The table below lists the longitudinal speed of sound, Poisson's ratio and Young's modulus of 11 crystals of space group P2/m, all of which I calculated with MACE-MPA-0 in MACE.

| crystal | longitudinal speed of sound (km/s) | Poisson's ratio | Young's modulus (GPa) |
|---|---|---|---|
| HfWTe2Se2 | 2.42 | 0.23 | 42.1 |
| Pb4TeSeSO | 2.66 | 0.31 | 40.2 |
| Y2Sc2AlInSb6 | 3.98 | 0.29 | 69.3 |
| GaCd4AgO6 | 4.04 | 0.39 | 64.5 |
| Y2Sc2AlInAs6 | 4.76 | 0.31 | 86.2 |
| BaZrAl4Si2Ge2 | 5.12 | 0.31 | 80.0 |
| MnFeCo3Pd3 | 5.27 | 0.31 | 191.6 |
| MnFeNi3Pd3 | 5.31 | 0.30 | 195.9 |
| ZnGaFe6 | 5.48 | 0.32 | 162.2 |
| Y2Sc2AlInP6 | 5.78 | 0.33 | 92.5 |
| ZrHf3O8 | 6.44 | 0.29 | 254.0 |

The Young's modulus ranges from 40.2 GPa for Pb4TeSeSO to 254.0 GPa for ZrHf3O8. As far as I can see, the Young's modulus tends to be higher where the longitudinal speed of sound is higher, with some exceptions. An example that breaks the pattern is Y2Sc2AlInP6 compared with MnFeCo3Pd3. Its longitudinal speed of sound (5.78 km/s) is higher than that of MnFeCo3Pd3 (5.27 km/s), and still its Young's modulus (92.5 GPa) is lower than the 191.6 GPa of MnFeCo3Pd3. Averaged over the 3 crystals that contain iron, the Young's modulus is 183.2 GPa. For the remaining crystals the average is 91.1 GPa.